### Calculated Debye temperature, formation energy and Poisson's ratio of crystals of space group P4/mmm

The Debye temperature, formation energy and Poisson's ratio shown here for 9 crystals of space group P4/mmm are calculated values. MACE was used, with MACE-MPA-0 as the method.

| crystal | elastic Debye temperature (K) | formation energy (eV/atom) | Poisson's ratio |
|---|---|---|---|
| ScNbC2 | 759 | −0.5934 | 0.221 |
| Ba3ZrHf2O9 | 475 | −3.4775 | 0.252 |
| RbHf2InO6 | 415 | −2.7242 | 0.270 |
| ScAlBi2O6 | 475 | −2.1605 | 0.272 |
| GeSnPb2Se4 | 199 | −0.4068 | 0.295 |
| Fe2Mo2N | 463 | −0.0170 | 0.311 |
| Fe5Co3Pt2 | 393 | −0.0954 | 0.317 |
| AgPd2Sn | 236 | −0.3477 | 0.352 |
| NbMo | 336 | −0.0634 | 0.387 |

A tendency can be seen for the Poisson's ratio to be higher in crystals whose formation energy is higher. An exception is found for ScNbC2 and RbHf2InO6: the formation energy of ScNbC2 is higher (−0.5934 eV/atom against −2.7242 eV/atom), yet its Poisson's ratio is lower (0.221 against 0.270). A mean formation energy of −2.7874 eV/atom is found for the 3 crystals that contain oxygen, compared with −0.2540 eV/atom for the rest.